Below, 8 crystals that contain palladium are listed together with their volume per atom and density, which were obtained from MACE-MPA-0 calculations in MACE. It should be kept in mind that the mean atomic mass is given by the formula alone.

| crystal | volume per atom (Å³) | mean atomic mass (u) | density (g/cm³) |
|---|---|---|---|
| LaGdPd2Sb4 (P4mm) | 25.158 | 124.50 | 8.2 |
| AgAuPd4Sn4 (Pm) | 20.081 | 120.54 | 10.0 |
| CeGa2Pd2 (P4/nmm) | 19.457 | 98.48 | 8.4 |
| CeGa6Pd (P4/mmm) | 19.301 | 83.11 | 7.2 |
| PdPt (P4/mmm) | 15.438 | 150.75 | 16.2 |
| NiPd (R-3m) | 13.386 | 82.56 | 10.2 |
| Pd2B (Pnnm) | 13.103 | 74.55 | 9.4 |
| Fe5Pd (P-3m1) | 12.635 | 64.27 | 8.4 |

A tendency is seen for the volume per atom to rise with the mean atomic mass: a higher mean atomic mass mostly goes with a larger volume per atom. One exception is given by PdPt, whose mean atomic mass (150.75 u) is higher than that of AgAuPd4Sn4 (120.54 u) while its volume per atom (15.438 Å³) is smaller than that of AgAuPd4Sn4 (20.081 Å³).